**Crystals of space group I4/mmm: formation energy, Fermi velocity, mean nearest-neighbour distance and density of states near the Fermi level**

The values of formation energy, Fermi velocity, mean nearest-neighbour distance and density of states near the Fermi level in this table are calculated, not measured. They come from PBEsol runs in VASP 6.6.1 for 9 crystals of space group I4/mmm.

| crystal | formation energy (eV/atom) | mean Fermi velocity (×10⁵ m/s) | mean nearest-neighbour distance (Å) | DOS within 0.2 eV of the Fermi level (states/eV per atom) |
|---|---|---|---|---|
| La3Hg | -0.2539 | 3.8 | 3.4193 | 1.259 |
| Na3Hg | -0.1341 | 8.0 | 3.2876 | 0.419 |
| In3Sn | -0.0008 | 12.0 | 3.2812 | 0.426 |
| Al3In | 0.1298 | 14.1 | 2.9256 | 0.451 |
| TaAl2Pt | -0.3128 | 3.6 | 2.7887 | 0.564 |
| NaPd3 | 0.0846 | 2.2 | 2.7855 | 1.151 |
| Re3Mo | 0.1278 | 7.1 | 2.7569 | 0.793 |
| Ni2Pt | -0.0339 | 2.9 | 2.4912 | 1.587 |
| AlCo2Ni | -0.2522 | 2.3 | 2.4877 | 1.161 |

Sorting by Fermi velocity roughly sorts by density of states near the Fermi level in the opposite direction. The match is not exact. La3Hg and NaPd3 do not fit the tendency. The Fermi velocity is 3.8 ×10⁵ m/s for La3Hg and 2.2 ×10⁵ m/s for NaPd3. The density of states near the Fermi level is 1.259 states/eV per atom for La3Hg and 1.151 states/eV per atom for NaPd3, so the density of states near the Fermi level of La3Hg is higher. The density of states near the Fermi level is highest for Ni2Pt, with 1.587 states/eV per atom. It is lowest for Na3Hg, with 0.419 states/eV per atom.